# The elastic constant C13 and minimum optical phonon frequency of crystals that contain ruthenium

Calculations with HSE06 in the unnamed plane-wave code provide the elastic constant C13 and minimum optical phonon frequency of the 13 crystals that contain ruthenium gathered in the table below. The column of mean atomic masses is derived from the formulae and does not depend on the calculations.

| crystal | C13 (GPa) | min. optical phonon at Γ (cm⁻¹) | mean atomic mass (u) |
|---|---|---|---|
| Al4Co2AgRu (I4/mmm) | 127 | 119 | 54 |
| TaRuGe (P-6m2) | 103 | 120 | 118 |
| Al4Ni3Ru (P4/mmm) | 145 | 158 | 48 |
| Al4Co2RhRu (I4/mmm) | 118 | 186 | 54 |
| Al3Ni2Ru (P4/mmm) | 103 | 130 | 50 |
| NbRuGe (P-6m2) | 96 | 124 | 89 |
| RuO2 (rutile) | 214 | 205 | 44 |
| Ru3Ge (P6_3/mmc) | 215 | -126 | 94 |
| Nb2Ru (I4/mmm) | 155 | 157 | 96 |
| Al3Rh2Ru (P4/mmm) | 128 | 122 | 65 |
| VRuGe (P-6m2) | 69 | 80 | 75 |
| Al4Co2CuRu (I4/mmm) | 131 | 141 | 49 |
| AlRu3W2 (P4/mmm) | 237 | 88 | 116 |

Of the crystals listed, AlRu3W2 has the highest elastic constant C13, 237 GPa, and VRuGe the lowest, at 69 GPa. The minimum optical phonon frequency and the elastic constant C13 of these crystals do not appear to be related in any clear way. In the series VRuGe 69 GPa, NbRuGe 96 GPa, TaRuGe 103 GPa, where only one element changes as one moves down a group of the periodic table, the elastic constant C13 rises at each step. Where a phonon frequency in the table carries a negative sign, it denotes an imaginary mode, and such a mode shows that the crystal is not stable in the given structure. A calculation of this kind cannot decide whether a crystal can be made, and some of the crystals here exist only on paper.